This table holds calculated distance to the site's neighbours and change in volume per atom for 16 germanium-doped crystals. The method is PBEsol, and the program is GPAW 26.7.0.

```
crystal     crystal structure                                                                defect  mean distance to neighbours (Å)  change in volume (%)
Ga3Sb2As                 Imm2                                            Ge-doped, cell of 30 atoms                             2.62                 0.746
GaAlAs2                  P3m1  Ge-doped, −0.8% biaxial strain in the (0001) plane, cell of 36 atoms                             2.49                 0.309
K5AuAs2              P6_3/mmc                                            Ge-doped, cell of 32 atoms                             2.46                 0.911
Al2Ga               CdI2 type                                            Ge-doped, cell of 27 atoms                             2.88                 0.196
MgGa2SnAs4              I-42m                                            Ge-doped, cell of 32 atoms                             2.51                 0.860
Al4Cu                  I4/mmm                                            Ge-doped, cell of 25 atoms                             2.87                 0.427
Al2InP3                  P3m1                                            Ge-doped, cell of 24 atoms                             2.43                 0.183
AlBN2                    P3m1                                            Ge-doped, cell of 36 atoms                             1.86                 4.086
Al3As2P                  Imm2                                            Ge-doped, cell of 30 atoms                             2.46                 0.208
In2CuS4                spinel                                            Ge-doped, cell of 28 atoms                             2.45                −1.532
AlBAs2                     Cm                                            Ge-doped, cell of 32 atoms                             2.48                 3.042
AlInAsP                   R3m                                            Ge-doped, cell of 32 atoms                             2.53                 0.714
AlB2Sb2As                P3m1                                            Ge-doped, cell of 24 atoms                             2.05                −0.170
InAs              zinc blende                                            Ge-doped, cell of 32 atoms                             2.59                 0.032
Ga2InAs3               Cmc2_1                                            Ge-doped, cell of 24 atoms                             2.51                 0.682
Ga2SbAs                 P-4m2                                            Ge-doped, cell of 32 atoms                             2.46                −0.194
```

The change in volume per atom does not follow the distance to the site's neighbours in any clear way. The largest distance to the site's neighbours belongs to Ge-doped Al2Ga (2.88 Å), the smallest to Ge-doped AlBN2 (1.86 Å).

For the 3 crystals that contain boron, the mean distance to the site's neighbours comes to 2.13 Å. The remaining crystals give 2.56 Å. With almost equal distances to the site's neighbours, 2.46 Å and 2.48 Å, Ge-doped Al3As2P and Ge-doped AlBAs2 still differ clearly in change in volume per atom: 0.208 % against 3.042 %.